### Calculated surface energy and mean nearest-neighbour distance of films with (100) faces

Each row of the table corresponds to one of 13 films with (100) faces and gives its surface energy and mean nearest-neighbour distance. The values were calculated with MACE-MPA-0 using MACE 0.3.16.

| crystal | crystal structure | film | surface energy (J/m²) | mean nearest-neighbour distance (Å) |
|---|---|---|---|---|
| LaSbTe(100) | P4/nmm | 6.6 Å | 0.8 | 3.1351 |
| MgMn2Ir(100) | Ama2 | 6.7 Å | 1.3 | 2.6399 |
| NbSiAs(100) | P4/nmm | 10.4 Å | 1.9 | 2.5917 |
| NbW2Si6(100) | C2/m | 11.9 Å | 2.3 | 2.5204 |
| Ni3Mo(100) | Pmmn | 8.5 Å | 2.4 | 2.5163 |
| FeCo(100) | C2/m | 16.9 Å | 2.6 | 2.4284 |
| LaCuSeO(100) | P4/nmm | 6.0 Å | 0.8 | 2.3517 |
| Pd2SiGe(100) | Pmn2_1 | 3.5 Å | 0.9 | 2.3398 |
| Ca2SnO4(100) | Pbam | 8.6 Å | 1.6 | 2.1508 |
| Sr2TiSnO6(100) | I4/m | 5.7 Å | 0.9 | 2.0234 |
| LiTiO2(100) | I4_1/amd | 8.1 Å | 0.6 | 1.9943 |
| YNi2B2C(100) | I4/mmm | 3.5 Å | 1.9 | 1.8196 |
| SiO2(100) | rutile | 6.3 Å | 1.0 | 1.7439 |

The surface energy ranges from 0.6 J/m² for LiTiO2(100) up to 2.6 J/m² for FeCo(100). In this table, the surface energy and the mean nearest-neighbour distance show no clear relation to each other. The 5 crystals that contain oxygen have a mean surface energy of 1.0 J/m², compared with 1.8 J/m² for the rest.